Transverse speed of sound and mean nearest-neighbour distance across a set of crystals that contain titanium

We take 10 crystals that contain titanium and compare their transverse speed of sound and mean nearest-neighbour distance, calculated with PBEsol using the unnamed plane-wave code.

```
crystal	structure	transverse speed of sound (km/s)	mean nearest-neighbour distance (Å)
TiAl	NiAs type	3.42	2.83
Ti2NbGe6	C222	3.84	2.65
ZrTi2WC4	I-4m2	5.01	2.17
Ti3Al2Mo	P-3m1	3.67	2.67
HfTiCN	P4/mmm	4.54	2.20
TiO2	rutile	5.12	1.94
TiTaAlW	P4mm	2.67	2.74
TiNbGe	P-62m	3.38	2.59
HfTi2TaN4	Pmm2	3.92	2.15
Ba2CaTi3O9	P-3m1	4.48	2.12
```

On the whole, the crystals with a higher transverse speed of sound are the ones with a smaller mean nearest-neighbour distance. The trend fails for ZrTi2WC4 and Ba2CaTi3O9. ZrTi2WC4 leads in transverse speed of sound, 5.01 km/s to 4.48 km/s, and yet its mean nearest-neighbour distance of 2.17 Å is larger than the 2.12 Å of Ba2CaTi3O9. TiAl has the largest mean nearest-neighbour distance in the table, 2.83 Å, while TiO2 has the smallest, 1.94 Å.